**Density, bulk modulus and shear modulus of crystals of 5 elements**

We calculate the density, bulk modulus and shear modulus of 11 crystals of 5 elements with SevenNet-0+D3(BJ) in SevenNet 0.13.0 and collect the values in the table below.

| crystal | structure | density (g/cm³) | bulk modulus (GPa) | shear modulus (GPa) |
|---|---|---|---|---|
| AlGa2Tl3TeSe5 | Cm | 6.350 | 30.07 | 11.0 |
| Bi2Sb2TeSe2S3 | Pm | 6.552 | 36.23 | 11.8 |
| ScBi2SbTe4Se2 | Pm | 6.935 | 37.20 | 11.6 |
| Hf2Ti2BrN4Cl3 | Pm | 5.239 | 38.31 | 24.1 |
| Hf2Ti2Br3N4Cl | Pm | 5.728 | 42.81 | 24.8 |
| Ba2Sr4SnPbO2 | P-4m2 | 5.593 | 44.19 | 20.7 |
| AlGa2InSbAs3 | P3m1 | 5.101 | 54.32 | 18.4 |
| Al2In4AsPN4 | Cm | 5.405 | 86.54 | 25.6 |
| BaSr2MgGe2O8 | P-3m1 | 5.147 | 95.16 | 53.1 |
| Ba4Zr2HfPbO12 | I4/mmm | 7.147 | 143.54 | 83.2 |
| ScTaSiGeO8 | I-4m2 | 5.746 | 215.00 | 87.1 |

The density ranges from 5.101 g/cm³ for AlGa2InSbAs3 to 7.147 g/cm³ for Ba4Zr2HfPbO12. Knowing the bulk modulus tells us little about the density here. Of the crystals, 3 contain selenium. Their mean density is 6.612 g/cm³, compared with 5.638 g/cm³ for the rest.